I calculated the change in volume per atom and distance to the site's neighbours of 14 point defects in crystals that contain ruthenium with MACE-MPA-0, using MACE, and the table lists the results.

```
crystal	crystal structure	defect	change in volume (%)	mean distance to neighbours (Å)
AlRu	CsCl type	25% Gd	12.85	2.77
BaRu2O6	P-31m	16.7% Cl	5.74	2.52
TiRuO4	P-42_1m	12.5% N	2.24	2.10
YAl2Ru3	P6/mmm	Bi-doped, cell of 36 atoms	2.03	2.65
LaRu2P2	I4/mmm	Se-doped, cell of 25 atoms	1.18	2.49
Ti3Ta3Cu2Ru4	P-3m1	16.7% Sc	1.14	2.91
RuS2	Pa-3	Se-doped, cell of 48 atoms	0.51	2.41
Al4RhRu3	Im-3m	Pt-doped, cell of 32 atoms	0.14	2.65
ScRu	CsCl type	Hf-doped, cell of 32 atoms	0.07	2.77
RuSi	P2_13	25% Ir	0.06	2.71
ScRuP	P-62m	11.1% Hf	-0.05	2.80
Al4NiPtIrRu	Pmmm	Zn-doped, cell of 32 atoms	-0.06	2.81
Ru3OsB8	Amm2	Fe-doped, cell of 36 atoms	-0.83	2.15
Ru4Si3Ge	R3	B-doped, cell of 32 atoms	-1.06	2.70
```

The change in volume per atom ranges from −1.06 % for B-doped Ru4Si3Ge to 12.85 % for AlRu with 25% Gd. Between distance to the site's neighbours and change in volume per atom there is no evident link in these data. Compare AlRu with 25% Gd and ScRuP with 11.1% Hf: similar distance to the site's neighbours, 2.77 Å and 2.80 Å, but distinctly different change in volume per atom, 12.85 % and −0.05 %.